We calculate effective hole mass and minimum direct gap for 13 crystals that contain calcium with PBE, running GPAW, and list the results below. The structures come from an earlier relaxation with PBEsol, a different method from the one used here. These results do not settle whether all the crystals can be made. A few of them exist only on paper.

| crystal | structure | hole mass (mₑ) | minimum direct gap (eV) |
|---|---|---|---|
| BaCaHf2O6 | I-42m | 1.3 | 4.2 |
| SrCaTi2O6 | Imm2 | 1.8 | 2.3 |
| CaY2Se4 | spinel | 0.7 | 2.1 |
| BaCa2Ti3O9 | Cmmm | 1.2 | 2.1 |
| CaTi2SnO6 | Pmm2 | 1.2 | 2.0 |
| CaPbS2 | R-3m | 0.3 | 1.7 |
| CaCS3 | R-3c | 1.2 | 1.7 |
| CaZnSe2 | P3m1 | 0.7 | 1.5 |
| Ca4As2O | I4/mmm | 0.3 | 1.4 |
| Ca3HgO4 | P4/mmm | 0.6 | 1.1 |
| CaScBiTe2Se2 | P2/m | 0.4 | 0.8 |
| CaMg2BiP | P3m1 | 0.2 | 0.7 |
| CaLuScTe2Se2 | P2/m | 0.3 | 0.5 |

We see a general tendency for a larger effective hole mass to go with a larger minimum direct gap. Compare Ca3HgO4 with CaPbS2: the effective hole mass of Ca3HgO4 is larger (0.6 mₑ against 0.3 mₑ), and still its minimum direct gap is smaller, at 1.1 eV against 1.7 eV.